For 8 crystals that contain arsenic, we collect here the volume per atom, band gap and density as obtained from revPBE+D3 calculations carried out in SIESTA 5.4.2.

```
crystal    structure  volume per atom (Å³)  band gap (eV)  density (g/cm³)
Al2SbAs           Cm                26.296          1.135              4.0
Ga7As2P5         R3m                21.655          1.229              4.3
Ga4AsP3        P-43m                21.508          1.371              4.3
MgSiAs2        I-42d                23.526          1.294              3.6
GaIn3As4       P-43m                27.915          0.000              5.3
GaIn2As3       I-4m2                27.465          0.000              5.3
Al2InAs3        P3m1                25.142          0.871              4.3
Al4Sb2AsP         Cm                25.462          1.001              3.7
```

Among these crystals, GaIn3As4 has the largest volume per atom, at 27.915 Å³, while Ga4AsP3 has the smallest, at 21.508 Å³. On the whole, the volume per atom is smaller where the band gap is larger, although the trend is not strict. Not every pair follows this pattern. Although Al2SbAs has a larger band gap than Al2InAs3, 1.135 eV versus 0.871 eV, its volume per atom of 26.296 Å³ is larger than that of Al2InAs3, which is 25.142 Å³. The 3 crystals that contain phosphorus have a mean volume per atom of 22.875 Å³, compared with 26.069 Å³ for the rest.